The table lists 11 films that contain chlorine with their electron affinity, ionisation energy and band gap, calculated with r2SCAN in VASP. Prior to these calculations, all structures had been relaxed with PBEsol.

\begin{tabular}{lrrrrr}
\hline
crystal & crystal structure & film & electron affinity (eV) & ionisation energy (eV) & band gap (eV) \\
\hline
GdCl3(0001) & P6\_3/m & 4.0 Å & 4.44 & 8.555 & 4.1 \\
CaCl2(111) & fluorite & 7.6 Å & 1.77 & 7.682 & 5.9 \\
BaSrCl4(101) & P4/mmm & 16.3 Å & 1.71 & 7.441 & 5.7 \\
BaCl2(001) & Pnma & 14.0 Å & 1.17 & 6.951 & 5.8 \\
CaClF(111) & – & 8 Å, F at the surface & 1.09 & 6.549 & 5.5 \\
KCl(001) & rock salt & 12.5 Å & 0.73 & 6.546 & 5.8 \\
Li2AgCl3(010) & Immm & 13.1 Å & 2.33 & 5.811 & 3.5 \\
Cd2AsCl(11-20) & P3m1 & 8.9 Å & 4.33 & 5.350 & 1.0 \\
PbHCl(11-20) & P6\_3/mmc & 3.9 Å & 3.52 & 5.095 & 1.6 \\
CsTlICl(110) & P4mm & 6.8 Å & 1.28 & 5.073 & 3.8 \\
Li4NCl(11-20) & R-3m & 7.2 Å & 1.72 & 3.527 & 1.8 \\
\hline
\end{tabular}

Crystals with a higher ionisation energy mostly have a larger band gap as well. An exception is GdCl3(0001): its ionisation energy is higher than that of KCl(001) (8.555 eV against 6.546 eV), yet its band gap is smaller (4.1 eV against 5.8 eV). The tendency is also not followed by Cd2AsCl(11-20) when compared with CsTlICl(110). Although a higher ionisation energy is recorded for Cd2AsCl(11-20) (5.350 eV, against 5.073 eV for CsTlICl(110)), its band gap of 1.0 eV is smaller than that of CsTlICl(110), which is 3.8 eV.